Using PBEsol in FLEUR, we obtained the band gaps of 10 crystals that contain oxygen. The table shows them. Before these calculations, all structures had been relaxed with r2SCAN. The column for mean atomic mass is derived from the formula rather than calculated.

```
crystal    structure  mean atomic mass (u)  band gap (eV)
LiAlO2      P4_12_12                    16           4.70
CrO2        P4_2/mnm                    28           0.00
Nb2O5           C2/m                    38           2.58
FeSbO4          Cmmm                    40           0.41
WGeO4         P4/mmm                    53           0.00
LaY2TaO7        Cmcm                    55           3.65
Ba2LaNbO6       C2/m                    60           3.10
PbZrO3           R3m                    69           3.05
AgAuO2          R-3m                    84           0.00
HgPt3O6         Cmmm                    88           0.20
```

In this table, band gap and mean atomic mass show no clear relation.

Measured band gaps are usually larger than those calculated with PBEsol.